Here are calculated values for 11 crystals of space group I-4m2, covering lattice parameter c and basal-plane product of resistivity and mean free path, obtained with PBEsol using Quantum ESPRESSO 7.5.

| crystal | c (Å) | basal-plane product of resistivity and mean free path (×10⁻¹⁶ Ω m²) |
|---|---|---|
| PdPtGe | 6.16 | 17.5 |
| TiSiC | 7.12 | 15.8 |
| AlCuPt2 | 7.90 | 15.3 |
| TiWC | 8.49 | 14.5 |
| TiMoC | 8.48 | 14.0 |
| WMoC | 7.98 | 11.2 |
| AlCuAu2 | 8.25 | 10.7 |
| VMoC | 8.06 | 8.7 |
| PdSiGe | 7.61 | 8.5 |
| AlCuRu2 | 7.26 | 8.3 |
| AlCuAg2 | 8.10 | 8.2 |

The basal-plane product of resistivity and mean free path is largest for PdPtGe, at 17.5 ×10⁻¹⁶ Ω m², and smallest for AlCuAg2, at 8.2 ×10⁻¹⁶ Ω m². Sorting by basal-plane product of resistivity and mean free path tells little about the lattice parameter c here, as the two do not appear to be related. The mean basal-plane product of resistivity and mean free path is 14.8 ×10⁻¹⁶ Ω m² over the 3 crystals that contain titanium and 11.1 ×10⁻¹⁶ Ω m² over the others.